# Calculated substitution energy, maximum gap near the Fermi level and distance to the site's neighbours for point defects in crystals that contain silicon

This table covers 9 point defects in crystals that contain silicon. For each crystal it gives substitution energy, maximum gap near the Fermi level and distance to the site's neighbours. The values come from r2SCAN calculations run in the unnamed code.

```
crystal	crystal structure	defect	substitution energy (eV)	max. gap near the Fermi level (eV)	mean distance to neighbours (Å)
Si3SnO8	Immm	Ga-doped, cell of 48 atoms	4.00	4.4	1.951
SrSiO3	cubic perovskite	Na-doped, cell of 40 atoms	4.35	3.9	2.571
SiN2	Pa-3	Co-doped, cell of 48 atoms	3.12	2.6	1.920
ScInSi2O7	C2	Sn-doped, cell of 44 atoms	1.84	2.5	2.250
ScSiSe3	–	Ge-doped, sheet, cell of 40 atoms	0.53	1.6	2.354
InCuSiSe4	I-4	Al-doped, cell of 35 atoms	-0.56	1.5	2.392
CdSiN2	Pna2_1	P-doped, cell of 32 atoms	2.24	1.4	2.161
MgSiP2	I-42d	Ag-doped, cell of 40 atoms	2.27	1.2	2.509
Si4Ge5Sn	I-4m2	Al-doped, cell of 30 atoms	0.13	0.4	2.464
```

For Na-doped SrSiO3, the substitution energy is 4.35 eV. No other crystal in the table reaches this value. At the other end, Al-doped InCuSiSe4 has the lowest substitution energy, -0.56 eV. Crystals with a larger maximum gap near the Fermi level mostly have a higher substitution energy as well. Ge-doped ScSiSe3 and Ag-doped MgSiP2 are an example of an exception. Although the maximum gap near the Fermi level of Ge-doped ScSiSe3 is larger, at 1.6 eV against 1.2 eV, its substitution energy is lower, at 0.53 eV against 2.27 eV. Of the crystals in the table, 3 contain oxygen. Their mean substitution energy is 3.40 eV. For the rest the mean is 1.29 eV.